## Calculated density and volume per atom for crystals of 5 elements

For 12 crystals of 5 elements we calculated the density and volume per atom with PET-OMat-S+D3(BJ), using UPET 0.3.1, and the results are collected in the table below. The mean atomic mass needs no calculation, as it follows from the formula alone.

```
crystal             density (g/cm³)  volume per atom (Å³)  mean atomic mass (u)
Bi2Sb2Te2Se3S (Pm)            6.862                 28.69                118.57
BiSb5Te3Se4S2 (P1)            6.258                 27.96                105.37
Bi2Sb2TeSe4S (Pm)             6.758                 27.94                113.70
GaSb3Te2SeS3 (Cm)             5.598                 25.67                 86.54
Tl8Te2SeC4S (R3m)             8.454                 25.16                128.08
Al2Ga2Sb2AsP (Pm)             4.485                 25.12                 67.85
Al2GaInAs2P2 (Cm)             4.110                 22.74                 56.29
HgH4C3I2N (P-1)               4.396                 17.46                 46.22
Al3GaIn2P2N4 (P1)             4.667                 14.77                 41.52
BaSrTiSnO6 (Pmmm)             6.116                 13.24                 48.75
RbBe2BO3F2 (R32)              2.921                 12.65                 22.26
Al2GaB3P3N3 (P31m)            3.508                 11.48                 24.25
```

There is a general tendency for the mean atomic mass to be higher where the volume per atom is larger. A counterexample is BiSb5Te3Se4S2, whose volume per atom (27.96 Å³) is larger than that of Tl8Te2SeC4S (25.16 Å³) but whose mean atomic mass (105.37 u) is lower than the value for Tl8Te2SeC4S (128.08 u).